The density and volume per atom of crystals of two elements

Here we look at 11 crystals of two elements. For each one, the table gives the density and volume per atom as calculated with PET-OMat-S using UPET.

| crystal | structure | density (g/cm³) | volume per atom (Å³) |
|---|---|---|---|
| Pt3Te4 | R-3m | 10.5 | 24.8 |
| Cu2Se | Pn-3m | 4.8 | 23.5 |
| WPb2 | P6_222 | 14.6 | 22.6 |
| Ta3Si | Pm-3n | 14.0 | 16.9 |
| MnGa6 | Cmcm | 6.9 | 16.3 |
| Al3Co | P-6m2 | 4.0 | 14.4 |
| ZrO | rock salt | 7.3 | 12.2 |
| VCu3 | P4/mmm | 8.2 | 12.2 |
| Fe4Ni | I4/mmm | 8.1 | 11.6 |
| Fe3Ni2 | C2/m | 8.3 | 11.4 |
| Mn4H5 | P-42m | 5.4 | 7.6 |

Among these crystals, Pt3Te4 has the largest volume per atom (24.8 Å³). The smallest value, 7.6 Å³, is found for Mn4H5. Comparing density and volume per atom in this table, no clear relation between the two appears. Remember that density equals mean atomic mass over volume per atom. For masses in u and volumes in Å³, the factor 1.6605 converts this ratio to g/cm³.